The distance to the site's neighbours and change in volume per atom shown here for 11 point defects in crystals that contain arsenic are calculated values. VASP 6.6.1 was used, with r2SCAN as the method.

| crystal | crystal structure | defect | mean distance to neighbours (Å) | change in volume (%) |
|---|---|---|---|---|
| ScAsO4 | I4_1/amd | 16.7% Si | 1.6284 | -0.73 |
| In4As3P | P-42m | S-doped, +1.6% biaxial strain in the (001) plane, cell of 32 atoms | 2.6984 | 0.73 |
| AlGa3SbAs3 | Pm | Cd-doped, cell of 32 atoms | 2.6458 | 1.01 |
| Al3As2P | Imm2 | Sn-doped, cell of 30 atoms | 2.5853 | 1.16 |
| Al2In3As5 | Imm2 | Pb-doped, cell of 30 atoms | 2.7753 | 1.59 |
| AlInAsP | R3m | 25% Sn | 2.7222 | 1.68 |
| Al4As3P | Amm2 | Te-doped, cell of 32 atoms | 2.6931 | 1.87 |
| In2AsP | R3m | Pb-doped, cell of 28 atoms | 2.7363 | 1.94 |
| B3SbAs2 | P3m1 | Sn-doped, cell of 24 atoms | 2.2433 | 2.26 |
| Al2AsN | Cm | Sn-doped, cell of 32 atoms | 2.1437 | 2.28 |
| In6SbAsP4 | Cm | 12.5% Se | 2.7657 | 2.47 |

Of all crystals in the table, ScAsO4 with 16.7% Si has the smallest distance to the site's neighbours (1.6284 Å) and Pb-doped Al2In3As5 the largest (2.7753 Å). When the change in volume per atom and the distance to the site's neighbours are compared across the table, no consistent relation is found. The mean distance to the site's neighbours is 2.7396 Å for the 5 crystals that contain indium and 2.3233 Å for all others.